Listed are 9 point defects in crystals that contain lithium with their maximum shift of a host atom and defect formation energy, as calculated with SevenNet-l3i5 in SevenNet 0.13.0.

```
crystal     crystal structure                                                                                      defect  max. shift of a host atom (Å)  defect formation energy (eV)
Li2Se                    Immm                  Cu interstitial, +0.5% biaxial strain in the (110) plane, cell of 25 atoms                            0.0                          1.81
Li2CuS2                 P-4m2  Cu-on-Li antisite (site 1 of 2), −1.5% biaxial strain in the (001) plane, cell of 30 atoms                            0.1                          1.44
Li                        bcc                                                            H interstitial, cell of 55 atoms                            0.3                         -0.73
LiAuS                    Fddd                                                                 S vacancy, cell of 23 atoms                            0.5                          2.05
Li2PNO2                Cmc2_1                                                            N interstitial, cell of 49 atoms                            0.6                          3.35
LiAlAs2O7                  C2                                   O vacancy (next to 1 Al, 1 As and 1 Li), cell of 32 atoms                            0.7                          2.09
NaLiAl2Se4             C222_1                                                            F interstitial, cell of 33 atoms                            0.8                         -3.55
LiGaAsI                   R3m                                                          I-on-Li antisite, cell of 28 atoms                            1.0                          1.95
Ba6NaLiN2               P-6m2                                                           Ba interstitial, cell of 31 atoms                            3.8                          0.73
```

The highest defect formation energy, 3.35 eV, belongs to the N interstitial in Li2PNO2, the lowest, -3.55 eV, to the F interstitial in NaLiAl2Se4. The table shows no clear relation between defect formation energy and maximum shift of a host atom.

The defects are neutral, and their energies refer to atoms exchanged with the pure elements.